We consider here 11 films with (100) faces, whose work function and density of states near the Fermi level were computed with RPBE in Quantum ESPRESSO 7.5 and are listed in the table that follows. The calculations start from structures that had been relaxed with PBE.

```json
[
  {"crystal": "HfTiNi2Si4(100)", "crystal structure": "–", "film": "8 Å, Hf at the surface", "work function (eV)": 3.962, "DOS within 0.2 eV of the Fermi level (states/eV per atom)": 0.393},
  {"crystal": "Ni2SiGe(100)", "crystal structure": "Pmn2_1", "film": "6.8 Å", "work function (eV)": 4.469, "DOS within 0.2 eV of the Fermi level (states/eV per atom)": 0.456},
  {"crystal": "ZrTiNi2Si4(100)", "crystal structure": "–", "film": "8 Å, Zr at the surface", "work function (eV)": 3.829, "DOS within 0.2 eV of the Fermi level (states/eV per atom)": 0.390},
  {"crystal": "TiNbNi2Si4(100)", "crystal structure": "–", "film": "8 Å, Nb at the surface", "work function (eV)": 4.253, "DOS within 0.2 eV of the Fermi level (states/eV per atom)": 0.521},
  {"crystal": "TiNiSi2(100)", "crystal structure": "–", "film": "8 Å, Ti at the surface", "work function (eV)": 4.201, "DOS within 0.2 eV of the Fermi level (states/eV per atom)": 0.469},
  {"crystal": "TiAl3(100)", "crystal structure": "–", "film": "10 Å, Al at the surface", "work function (eV)": 4.259, "DOS within 0.2 eV of the Fermi level (states/eV per atom)": 0.721},
  {"crystal": "IrO2(100)", "crystal structure": "rutile", "film": "11.4 Å", "work function (eV)": 5.999, "DOS within 0.2 eV of the Fermi level (states/eV per atom)": 0.845},
  {"crystal": "NbMo(100)", "crystal structure": "–", "film": "8 Å, Mo at the surface", "work function (eV)": 3.559, "DOS within 0.2 eV of the Fermi level (states/eV per atom)": 1.118},
  {"crystal": "TiSi2(100)", "crystal structure": "Fddd", "film": "8.4 Å", "work function (eV)": 3.844, "DOS within 0.2 eV of the Fermi level (states/eV per atom)": 0.637},
  {"crystal": "ZrTiN(100)", "crystal structure": "Pmn2_1", "film": "7.9 Å", "work function (eV)": 3.006, "DOS within 0.2 eV of the Fermi level (states/eV per atom)": 0.845},
  {"crystal": "Ti5Al9Ag6(100)", "crystal structure": "–", "film": "10 Å, Ag at the surface", "work function (eV)": 3.898, "DOS within 0.2 eV of the Fermi level (states/eV per atom)": 0.736}
]
```

One looks in vain here for a systematic link between the work function and the density of states near the Fermi level. The extremes of density of states near the Fermi level are found in NbMo(100) (1.118 states/eV per atom) and ZrTiNi2Si4(100) (0.390 states/eV per atom). Consider ZrTiNi2Si4(100) and Ti5Al9Ag6(100). Their work functions are nearly equal, 3.829 eV against 3.898 eV, whereas their densities of states near the Fermi level, 0.390 states/eV per atom against 0.736 states/eV per atom, are not. Those crystals that contain silicon, 6 in number, average 0.478 states/eV per atom in density of states near the Fermi level, whereas the rest average 0.853 states/eV per atom.